For 10 point defects in crystals that contain nitrogen, the table gives the change in volume per atom, distance to the site's neighbours, maximum atomic spin moment and gap between filled and empty levels as calculated with PBE in VASP 6.6.1.

```
crystal   crystal structure                      defect  change in volume (%)  mean distance to neighbours (Å)  max. spin moment of an atom (μB)  gap between filled and empty levels (eV)
Si3N4                 I-43d   V-doped, cell of 28 atoms                  2.10                             1.88                               0.9                                      0.26
Si5GeN8                 I-4   C-doped, cell of 28 atoms                  1.16                             1.84                               0.4                                      0.90
B4PN3                    Cm   O-doped, cell of 32 atoms                  1.23                             1.78                               0.3                                      0.29
InAlN2                 P3m1                     6.25% C                  1.02                             2.02                               0.3                                      0.00
NaAgN2O4                 Cm                       25% C                  4.37                             1.24                               0.3                                      0.63
ScGaN2                 R-3m  Pb-doped, cell of 28 atoms                  4.97                             2.37                               0.3                                      0.13
MgSiN2               Pna2_1                     12.5% O                  3.52                             1.83                               0.2                                      0.11
GaAlN2                  R3m  Pb-doped, cell of 28 atoms                  4.30                             2.27                               0.2                                      0.00
Ge3N4                 Fd-3m  Al-doped, cell of 28 atoms                  0.15                             1.92                               0.1                                      0.00
Ge2SiN4               I-42d  Al-doped, cell of 28 atoms                  0.16                             1.88                               0.1                                      0.00
```

Where the gap between filled and empty levels is larger, the maximum atomic spin moment is mostly larger as well. Against this tendency, MgSiN2 with 12.5% O has a larger gap between filled and empty levels than InAlN2 with 6.25% C (0.11 eV and 0.00 eV) and still a smaller maximum atomic spin moment (0.2 μB and 0.3 μB).